**Computed values for crystals that contain chromium: band gap on the k-point mesh and net spin moment per atom**

For 18 crystals that contain chromium, the band gap on the k-point mesh and net spin moment per atom were calculated with PBE+U, using VASP, and are collected in the table below. Gaps under 0.1 eV are given as zero.

```
crystal      structure  gap on the k-point mesh (eV)  net moment per atom (μB)
Rb2Cr3TlF12       R-3m                          2.38                      0.50
LaCrSi2O7         Cmme                          1.10                      0.27
Zn3CrAlO6          R3m                          1.95                      0.27
Sr3CrFeO6         R-3c                          2.22                      0.18
La2TiCrO7       Cmc2_1                          0.89                      0.18
TiCrAg2O4         Imma                          0.00                      0.00
Rb3Cr5O9          P31m                          1.15                      0.88
Li2Cr3OsO8         R3m                          1.06                      0.00
CrBiO2F2          C2/c                          2.03                      0.00
K2NaCr8O17          Cm                          0.00                      0.61
RbMn2Cr2O8        C2/m                          0.00                      0.85
Cr3FeO6         Cmc2_1                          1.66                      0.20
LiLaCr2O6       Pmc2_1                          0.47                      0.40
Cr3Fe2CoO8          Cm                          1.11                      0.07
Cr4B6O15            P1                          3.53                      0.00
CaYCr2O6        Pmn2_1                          0.00                      0.50
ScCrO3            Pnma                          2.68                      0.60
Gd3CrBeS7         P6_3                          1.17                      0.00
```

K2NaCr8O17 and ScCrO3 almost share a net spin moment per atom (0.61 μB, 0.60 μB), while their band gap on the k-point mesh values, 0.00 eV and 2.68 eV, lie clearly apart. No clear connection between the net spin moment per atom and the band gap on the k-point mesh can be read from this table. A mean net spin moment per atom of 0.74 μB is found for the 3 crystals that contain rubidium, against 0.22 μB for the remaining ones.